Mean nearest-neighbour distance and density of crystals of space group R-3m

Calculations with PET-OMAD-S, run in UPET 0.3.1, supply the mean nearest-neighbour distance and density of the 12 crystals of space group R-3m in the table. Unlike the other columns, the mean atomic mass needs no calculation, since the formula fixes it.

| crystal | mean nearest-neighbour distance (Å) | mean atomic mass (u) | density (g/cm³) |
|---|---|---|---|
| Hf4C3N | 2.272 | 96 | 13.16 |
| Zr3Si3N8 | 1.975 | 34 | 5.15 |
| NaMoO2 | 2.162 | 38 | 6.13 |
| Sr2InCdHg4 | 3.172 | 151 | 9.91 |
| PdPt | 2.750 | 151 | 17.01 |
| Ba10Br4N5Cl | 2.928 | 90 | 5.30 |
| MgPb | 3.120 | 116 | 7.54 |
| Y2PN | 2.559 | 56 | 5.19 |
| TiVC2 | 2.086 | 31 | 5.52 |
| Cu6Pt | 2.517 | 82 | 11.31 |
| AuPO2 | 2.066 | 65 | 8.43 |
| VGaS2 | 2.391 | 46 | 4.52 |

At the top of the range in mean nearest-neighbour distance stands Sr2InCdHg4 with 3.172 Å. At the bottom stands Zr3Si3N8 with 1.975 Å. On the whole, the mean atomic mass grows with the mean nearest-neighbour distance: where the mean nearest-neighbour distance is larger, the mean atomic mass is mostly higher too. One exception involves Y2PN and Hf4C3N. Although Y2PN has the larger mean nearest-neighbour distance, with 2.559 Å against 2.272 Å, its mean atomic mass of 56 u is lower than that of Hf4C3N, 96 u. The comparison of NaMoO2 with AuPO2 gives a further counterexample. Here NaMoO2 has the larger mean nearest-neighbour distance (2.162 Å against 2.066 Å), and its mean atomic mass nonetheless is lower (38 u against 65 u).